**Density of states near the Fermi level and work function for a set of films with (010) faces**

Listed are 13 films with (010) faces together with their density of states near the Fermi level and work function. The numbers come from calculations with revPBE, run in SIESTA. Be aware that the structures were not relaxed with the same method. The relaxation was done earlier with PBE.

| crystal | crystal structure | film | DOS within 0.2 eV of the Fermi level (states/eV per atom) | work function (eV) |
|---|---|---|---|---|
| ZrWSi2(010) | – | 10 Å, Zr at the surface | 0.67 | 3.055 |
| HfPtSi2(010) | Pmn2_1 | 11.5 Å | 0.56 | 3.498 |
| BaScSiGe(010) | – | 8 Å, Ge at the surface | 0.90 | 2.472 |
| Zr3TiRuW2Si2(010) | – | 12 Å, Ti at the surface | 0.88 | 2.929 |
| Mo2C(010) | Pbcn | 12.1 Å | 0.66 | 3.608 |
| PdPtSi2(010) | Pmc2_1 | 6.1 Å | 0.47 | 4.628 |
| TiAl2(010) | Cmmm | 12.2 Å | 0.47 | 3.871 |
| Ni2SiGe(010) | Pmc2_1 | 5.7 Å | 0.67 | 3.918 |
| IrMoO5(010) | Amm2 | 7.9 Å | 0.33 | 5.064 |
| Ba2Sc2Si2GePb(010) | – | 8 Å, Pb at the surface | 0.74 | 2.133 |
| BaAu2PbO4(010) | C2/m | 5.7 Å | 0.61 | 4.193 |
| ZrHfW2Si4(010) | – | 10 Å, Hf at the surface | 0.67 | 3.278 |
| WSiGe(010) | Pmmn | 16.1 Å | 0.55 | 4.323 |

By and large, the density of states near the Fermi level and the work function move in opposite directions here: where the density of states near the Fermi level is higher, the work function is usually smaller. A case that breaks the pattern is Ni2SiGe(010). Its density of states near the Fermi level of 0.67 states/eV per atom is higher than the 0.56 states/eV per atom of HfPtSi2(010), and yet its work function, at 3.918 eV, is larger than the 3.498 eV of HfPtSi2(010). For the 9 entries that contain silicon, the density of states near the Fermi level averages 0.68 states/eV per atom. For all other entries the average is 0.52 states/eV per atom.